Table of crystals that contain magnesium with Debye temperature, density and shear modulus

We calculated the Debye temperature, density and shear modulus of 11 crystals that contain magnesium. The method was MACE-MPA-0. The calculations ran in MACE.

```
crystal	elastic Debye temperature (K)	density (g/cm³)	shear modulus (GPa)
MgSb2O6 (Cmmm)	559.28	5.7	84.2
Mg2Pb2Te3Se (Pmmm)	199.98	6.4	22.4
MgZn6O7 (Imm2)	418.49	5.1	42.3
MgHfO3 (Pnma)	527.64	7.2	93.7
Mg3Cd5O8 (P3m1)	302.08	5.2	25.9
Mg2Zn2HgO5 (R3m)	340.13	5.7	33.2
MgZn7S8 (P3m1)	338.42	3.7	28.9
MgInAgSe3 (Cm)	182.82	4.7	13.1
Mg4ZnSe5 (C2/m)	356.95	4.5	39.5
MgZrAl2O6 (P4/mmm)	804.64	4.5	122.7
Mg3Al (Cu3Au type)	400.92	2.0	21.9
```

Crystals with a higher Debye temperature mostly have a higher shear modulus as well. The tendency does not hold for Mg3Al and MgZn7S8. The Debye temperature of Mg3Al is 400.92 K, that of MgZn7S8 is 338.42 K. The shear modulus of Mg3Al is 21.9 GPa, that of MgZn7S8 is 28.9 GPa, so it is lower for Mg3Al.